## Calculated minimum direct gap and volume per atom of crystals of space group I4/mcm

The minimum direct gap and volume per atom were calculated for 7 crystals of space group I4/mcm. The method is PBEsol. The program is the unnamed code. The column for mean atomic mass follows directly from each formula.

```
crystal  minimum direct gap (eV)  mean atomic mass (u)  volume per atom (Å³)
SrHfO3                      4.09                  62.8                 13.50
SrSnO3                      1.91                  50.9                 13.21
RbLuTe2                     1.64                 128.9                 36.94
KLuTe2                      1.51                 117.3                 34.62
RbInTe2                     1.31                 113.9                 35.28
NaInTe2                     0.71                  98.3                 30.08
InTlS2                      0.65                  95.8                 24.78
```

The mean atomic mass and the volume per atom tend to rise together. A higher mean atomic mass mostly goes with a larger volume per atom. KLuTe2 is an exception. Its mean atomic mass is higher than that of RbInTe2 (117.3 u against 113.9 u). But its volume per atom is smaller: 34.62 Å³ against 35.28 Å³.